## Fermi velocity and Young's modulus for a set of crystals that contain arsenic

For this exercise I calculated the Fermi velocity and Young's modulus of 6 crystals that contain arsenic with LDA, running CP2K, and collected the results in the table below. Only the mean atomic mass is not a calculated result here. The formula determines it.

```
crystal	mean atomic mass (u)	mean Fermi velocity (×10⁵ m/s)	Young's modulus (GPa)
SnAs (rock salt)	96.82	15.5	107.18
GaAs (NiAs type)	72.32	8.6	59.76
CdSnAs2 (R-3m)	95.24	8.0	83.62
ZrAs (rock salt)	83.07	7.6	182.59
AlAs (rock salt)	50.95	7.6	100.45
TiAs (rock salt)	61.39	4.6	186.95
```

The Fermi velocity ranges from 4.6 ×10⁵ m/s for TiAs up to 15.5 ×10⁵ m/s for SnAs. On the whole, Fermi velocity rises with mean atomic mass in this table, though not in every case. Compare CdSnAs2 with GaAs: with mean atomic mass values of 95.24 u and 72.32 u, the mean atomic mass of CdSnAs2 is higher. Its Fermi velocity, however, is lower, at 8.0 ×10⁵ m/s against 8.6 ×10⁵ m/s. The mean atomic mass of SnAs (96.82 u) is close to that of CdSnAs2 (95.24 u). Their Fermi velocities, 15.5 ×10⁵ m/s and 8.0 ×10⁵ m/s, differ clearly.